The density, formation energy and volume per atom given here for 16 crystals of three elements came from PBEsol calculations run in GPAW. Mean atomic masses were taken from the formulas, not from the calculations.

| crystal | structure | density (g/cm³) | formation energy (eV/atom) | volume per atom (Å³) | mean atomic mass (u) |
|---|---|---|---|---|---|
| NaNbO3 | R3c | 4.575 | −2.5815 | 11.9 | 32.78 |
| Zr2AlRu3 | P-3m1 | 9.068 | −0.6793 | 15.6 | 85.44 |
| TaWN | R3m | 16.780 | −0.5407 | 12.5 | 126.27 |
| Co2CuS4 | spinel | 5.034 | −0.5357 | 14.6 | 44.24 |
| TaCuS3 | Amm2 | 6.542 | −0.5092 | 17.3 | 68.14 |
| Na2PtH6 | Fm-3m | 4.362 | −0.4002 | 10.5 | 27.46 |
| Ge2SiN4 | spinel | 5.761 | −0.3764 | 9.4 | 32.77 |
| Li6ZnGa2 | C2/m | 2.615 | −0.1592 | 17.4 | 27.39 |
| Co6WMo | P-6m2 | 11.771 | −0.1195 | 11.2 | 79.17 |
| CoRu2W | P4/mmm | 14.138 | −0.0358 | 13.1 | 111.23 |
| Ta2CoCu | P4/mmm | 14.193 | 0.0041 | 14.2 | 121.09 |
| AlGaBi2 | P3m1 | 6.726 | 0.0748 | 31.8 | 128.67 |
| GaTlSb2 | P4/mmm | 8.486 | 0.0756 | 25.3 | 129.41 |
| Ge3Sn3N8 | R3 | 6.246 | 0.1120 | 13.0 | 49.01 |
| MoSi2C3 | Imm2 | 4.667 | 0.2609 | 11.2 | 31.36 |
| GePb4C3 | Amm2 | 9.091 | 1.2865 | 21.4 | 117.18 |

TaWN came out with the highest density (16.780 g/cm³), while Li6ZnGa2 had the lowest (2.615 g/cm³). A higher mean atomic mass tended to go with a higher density in this table. Not every pair followed it. AlGaBi2 had a higher mean atomic mass than Co6WMo (128.67 u against 79.17 u), but a density of 6.726 g/cm³, which was lower than the 11.771 g/cm³ of Co6WMo. The volume per atom of AlGaBi2 is 31.8 Å³, while that of Co6WMo is 11.2 Å³. This is why AlGaBi2 ends up less dense than Co6WMo, even though its atoms are heavier on average. Another exception was found for GaTlSb2, which had a higher mean atomic mass than CoRu2W (129.41 u and 111.23 u) but a density that was lower (8.486 g/cm³ and 14.138 g/cm³). Although the atoms of GaTlSb2 are heavier than those of CoRu2W, GaTlSb2 has the lower density. This is because its volume per atom, 25.3 Å³, exceeds that of CoRu2W, 13.1 Å³, by enough to outweigh the greater mass. Averaged over the 3 crystals that contain tungsten, the density was 14.230 g/cm³. For the remaining crystals the mean was 6.720 g/cm³.